## Densities of states near the Fermi level for crystals of space group P4/nmm

For 11 crystals of space group P4/nmm, the densities of states near the Fermi level were calculated in GPAW with WC. The results are tabulated here. The structures used here were first relaxed with r2SCAN. The column of mean atomic mass comes from the chemical formula alone.

| crystal | DOS within 0.2 eV of the Fermi level (states/eV per atom) | mean atomic mass (u) |
|---|---|---|
| MgAuP | 0.11 | 84.1 |
| BaMgSi | 0.13 | 63.2 |
| CaFeSbF | 0.31 | 59.2 |
| Cu2Ge | 0.34 | 66.6 |
| Cd2TeSe | 0.35 | 107.8 |
| NbVC | 0.45 | 52.0 |
| NiAg2Sn | 0.45 | 98.3 |
| NbWC | 0.47 | 96.3 |
| NbMoC | 0.52 | 67.0 |
| NbCrC | 0.57 | 52.3 |
| TaAg | 0.82 | 144.4 |

No trend links the mean atomic mass to the density of states near the Fermi level among the listed crystals.